Crystals of four elements: effective hole mass, band gap and effective electron mass

The following table gives the effective hole mass, band gap and effective electron mass for 14 crystals of four elements. Every entry is the result of a BLYP calculation performed with VASP 6.6.1. Before these calculations, I relaxed the structures with a different method, PBE.

```
crystal               hole mass (mₑ)  band gap (eV)  electron mass (mₑ)
Al3Ga2CuO8 (P1)                6.088          0.406                0.59
BiSbP2O10 (P-1)                2.649          1.357                1.18
Y2TaBiO7 (Imma)                2.547          2.236                0.79
BiSbAs2O10 (P-1)               2.543          1.121                0.64
Y2NbBiO7 (Imma)                2.520          2.184                0.77
Ba2HgB2O6 (R-3m)               1.484          1.544                0.41
Al6AsPN4 (Cm)                  1.043          2.354                0.38
LaY3Al4O12 (Im-3m)             0.819          3.120                0.53
GaIn2BiS6 (R3)                 0.765          1.101                0.92
GaIn2BiSe6 (R3)                0.595          0.673                0.25
Ba2NaLiAs2 (P-62m)             0.281          0.787                0.22
GaCuSeS (P-4)                  0.185          0.361                0.06
GaCuSeS (I2_12_12_1)           0.173          0.340                0.06
GeSnTeS (Cm)                   0.160          0.559                0.21
```

I find that effective hole mass and effective electron mass tend to rise together: where the effective hole mass is larger, the effective electron mass is usually larger as well. I note an exception in Al3Ga2CuO8 and GaIn2BiS6. Although Al3Ga2CuO8 has a larger effective hole mass (6.088 mₑ) than GaIn2BiS6 (0.765 mₑ), its effective electron mass of 0.59 mₑ is smaller than the 0.92 mₑ found for GaIn2BiS6. No crystal in the table exceeds Al3Ga2CuO8 in effective hole mass (6.088 mₑ), and none falls below GeSnTeS (0.160 mₑ). Among the crystals that contain oxygen, of which there are 7, the effective hole mass averages 2.664 mₑ, while among the rest it averages 0.457 mₑ.